The table lists mean nearest-neighbour distances for 12 crystals of space group P-43m, calculated at the revPBE level with GPAW. The mean atomic mass needs no calculation of the crystal and is derived from the formula alone.

| crystal | mean nearest-neighbour distance (Å) | mean atomic mass (u) |
|---|---|---|
| ZnCd3O4 | 2.109 | 58.33 |
| Si7C | 2.152 | 26.08 |
| Si4Ge3C | 2.180 | 42.78 |
| Al3GaP4 | 2.400 | 34.32 |
| AlGa3P4 | 2.403 | 45.01 |
| Si5Ge3 | 2.411 | 44.79 |
| Si7Sn | 2.426 | 39.41 |
| SiGe7 | 2.480 | 67.06 |
| GaAl3As4 | 2.499 | 56.29 |
| Cd4SeS3 | 2.606 | 78.10 |
| Cd4Se3S | 2.643 | 89.83 |
| Al3GaSb4 | 2.710 | 79.71 |

Among these crystals, the largest mean nearest-neighbour distance belongs to Al3GaSb4 and the smallest mean nearest-neighbour distance to ZnCd3O4. Where the mean atomic mass is higher, the mean nearest-neighbour distance is mostly larger too. Compare ZnCd3O4 with Si7Sn: the mean atomic mass is 58.33 u against 39.41 u, while the mean nearest-neighbour distance is 2.109 Å against 2.426 Å, so the mean nearest-neighbour distance of ZnCd3O4 is smaller despite its higher mean atomic mass.